## Table of defect formation energy, outward shift of the neighbours and maximum shift of a host atom for point defects in crystals that contain nitrogen

The table below holds defect formation energy, outward shift of the neighbours and maximum shift of a host atom for 13 point defects in crystals that contain nitrogen. All values were calculated with r2SCAN using VASP.

| crystal | crystal structure | defect | defect formation energy (eV) | mean outward shift of neighbours (Å) | max. shift of a host atom (Å) |
|---|---|---|---|---|---|
| Al3PN2 | P3m1 | Al vacancy (site 6 of 6), cell of 35 atoms | 0.80 | 0.456 | 0.456 |
| In2PN | R3m | P-on-In antisite (next to 1 N), cell of 28 atoms | 0.01 | −0.409 | 0.409 |
| Al2GaB3N6 | P31m | B vacancy, cell of 35 atoms | 6.51 | 0.093 | 0.388 |
| AlGa5As2N4 | P3m1 | As-on-N antisite (site 3 of 4), cell of 36 atoms | 1.21 | 0.322 | 0.350 |
| GaAl3N4 | P3m1 | Al vacancy (site 3 of 3), cell of 31 atoms | 9.22 | 0.221 | 0.269 |
| B3P2N | Imm2 | B-on-P antisite, cell of 30 atoms | 2.47 | −0.121 | 0.193 |
| Ga3In2N5 | R3m | N vacancy (site 3 of 5), cell of 29 atoms | 1.50 | −0.102 | 0.167 |
| Zr2TiN3 | I4/mmm | Ti vacancy, cell of 29 atoms | 1.82 | 0.117 | 0.153 |
| Sc3ZrN4 | Pm-3m | Sc vacancy, cell of 31 atoms | 5.75 | 0.113 | 0.135 |
| ScInN2 | P3m1 | In vacancy (site 2 of 3), cell of 35 atoms | 5.52 | 0.127 | 0.131 |
| Ti3AlN4 | P-43m | Ti-on-Al antisite, cell of 32 atoms | −1.54 | 0.120 | 0.120 |
| TaVN2 | P-6 | V vacancy (site 3 of 3), cell of 35 atoms | 4.04 | 0.094 | 0.110 |
| Si3N4 | Fd-3m | N vacancy, cell of 27 atoms | 3.64 | 0.006 | 0.058 |

No clear relation between maximum shift of a host atom and defect formation energy in this table. Range of maximum shift of a host atom: from 0.058 Å for the N vacancy in Si3N4 to 0.456 Å for the Al vacancy in Al3PN2. The defects are neutral. Their energies refer to atoms exchanged with the pure elements.